We report the bulk modulus and transverse speed of sound of 16 crystals that contain copper. The values were obtained from PET-OMAD-S calculations in UPET.

| crystal | bulk modulus (GPa) | transverse speed of sound (km/s) |
|---|---|---|
| CuRu3 (Pmm2) | 277.02 | 3.2 |
| CuIr (R-3m) | 258.80 | 2.6 |
| AlCuIr (Imma) | 200.25 | 2.5 |
| Al2NiCu (Heusler) | 140.35 | 2.8 |
| GaCu6Ge (Pmm2) | 129.63 | 2.3 |
| AlCuAg2 (P4/mmm) | 119.29 | 2.0 |
| Al6Cu2Ir (P2/m) | 111.31 | 3.1 |
| CuAu3Sb4 (P2/m) | 92.37 | 1.4 |
| HfCu4S4 (I-42m) | 84.84 | 2.5 |
| Ga2CuPSeS (C222_1) | 76.61 | 2.7 |
| In7CuAu4 (P-43m) | 72.52 | 1.0 |
| MgCu2GeSe4 (I-4) | 61.70 | 2.1 |
| Cu4ICl3 (P-43m) | 57.46 | 1.5 |
| AlGaCu2Te4 (I-4) | 54.41 | 2.0 |
| In2CuAgTe4 (I-4) | 45.63 | 1.6 |
| K3Cu3Sb2 (R-3m) | 21.58 | 1.6 |

In most cases, the crystals with the higher transverse speed of sound also have the higher bulk modulus. AlGaCu2Te4 and CuAu3Sb4 run against this tendency. AlGaCu2Te4 has the higher transverse speed of sound of the two (2.0 km/s against 1.4 km/s), yet its bulk modulus is lower (54.41 GPa against 92.37 GPa). Averaged over the 3 crystals that contain iridium, the bulk modulus is 190.12 GPa, against 94.88 GPa for the rest. The highest bulk modulus in the table belongs to CuRu3, at 277.02 GPa, and the lowest bulk modulus to K3Cu3Sb2, at 21.58 GPa.